The table lists the minimum direct gaps of 9 crystals that contain sodium, calculated with LDA in Quantum ESPRESSO. The structures had been relaxed with PBEsol before these calculations. The listed mean atomic mass derives from composition alone, not from the calculations.

| crystal | minimum direct gap (eV) | mean atomic mass (u) |
|---|---|---|
| NaYSO (P3m1) | 3.34 | 40.0 |
| NaCoO2 (R-3m) | 0.95 | 28.5 |
| NaTaO3 (Pnma) | 2.64 | 50.4 |
| NaLiB2Br8 (Amm2) | 4.46 | 57.6 |
| K2NaInF6 (Fm-3m) | 5.20 | 33.0 |
| NaBr (rock salt) | 3.86 | 51.4 |
| NaYSe2 (R-3m) | 2.63 | 67.5 |
| K2NaScF6 (Fm-3m) | 6.64 | 26.0 |
| K2NaRhF6 (Fm-3m) | 1.87 | 31.8 |

Within these crystals, the mean atomic mass gives little guide to the minimum direct gap. A mean minimum direct gap of 2.31 eV holds for the 3 crystals that contain oxygen, compared with 4.11 eV for the remaining ones. Values of minimum direct gap range from 0.95 eV for NaCoO2 to 6.64 eV for K2NaScF6.